Results for point defects in crystals that contain selenium: change in volume per atom and density of states near the Fermi level

For 14 point defects in crystals that contain selenium, the change in volume per atom and density of states near the Fermi level were calculated with PBE+D3(BJ), using GPAW, and are collected in the table.

```
crystal     crystal structure                                               defect  change in volume (%)  DOS within 0.4 eV of the Fermi level (states/eV per atom)
TaSnSe4                 P-3m1                           Al-doped, cell of 24 atoms                -2.469                                                      0.390
Hf4Te5Se3                P3m1                                              16.7% P                -1.921                                                      0.304
VBiSe4                  P-6m2                           Sn-doped, cell of 24 atoms                -0.828                                                      0.594
NbWSeS3                  Pmm2                                              16.7% P                -0.709                                                      0.495
TaSeS                    P3m1                                             6.25% As                -0.285                                                      0.653
VMoSe2S2                 P3m1                           As-doped, cell of 24 atoms                -0.227                                                      0.420
NbMoSe3S                 P3m1                           As-doped, cell of 36 atoms                 0.083                                                      0.396
NbWSe2S2                 P3m1                           As-doped, cell of 24 atoms                 0.326                                                      0.415
TaSe2                P6_3/mmc                           Bi-doped, cell of 24 atoms                 0.435                                                      0.626
ScNbSe2S2                P3m1                                             12.5% Cl                 1.244                                                      0.613
Sn2TeSeS2                P3m1  12.5% Bi, −0.75% biaxial strain in the (0001) plane                 1.310                                                      0.316
GeSeS                   P-3m1                           Hf-doped, cell of 24 atoms                 1.866                                                      0.238
TaNbTe2Se2              P-6m2                                               25% In                 2.586                                                      0.695
Pt2Se3S                  P3m1                                              16.7% I                 5.477                                                      0.357
```

Across the table, the change in volume per atom shows no clear dependence on the density of states near the Fermi level. The largest change in volume per atom in the table is found for Pt2Se3S with 16.7% I (5.477 %), the smallest for Al-doped TaSnSe4 (-2.469 %).